# Crystals that contain germanium: minimum direct gap and mean nearest-neighbour distance

The minimum direct gap and mean nearest-neighbour distance in this table come from PBEsol+D3(BJ) calculations in SIESTA and cover 10 crystals that contain germanium.

```
crystal	structure	minimum direct gap (eV)	mean nearest-neighbour distance (Å)
Si2GeO6	C222	4.6	1.633
MgGeO3	R-3	3.8	1.910
Si3GeO8	Cmmm	3.6	1.784
MgGeO3	C2/c	2.6	1.815
ZnGeO3	R-3	2.5	1.907
MgGeO3	R-3c	2.3	1.803
CdGeO3	R-3	1.7	1.965
Mg2Ge	antifluorite	1.3	2.736
ZnGeP2	I-42d	1.3	2.335
GeSnO4	Cmmm	0.5	1.938
```

On the whole, minimum direct gap falls as mean nearest-neighbour distance rises in this table, with some exceptions. One exception is MgGeO3 (R-3): its mean nearest-neighbour distance is larger than that of MgGeO3 (R-3c) (1.910 Å against 1.803 Å), yet its minimum direct gap is larger (3.8 eV against 2.3 eV). The mean nearest-neighbour distance hardly separates MgGeO3 (R-3) (1.910 Å) from GeSnO4 (1.938 Å). The minimum direct gap does: 3.8 eV against 0.5 eV.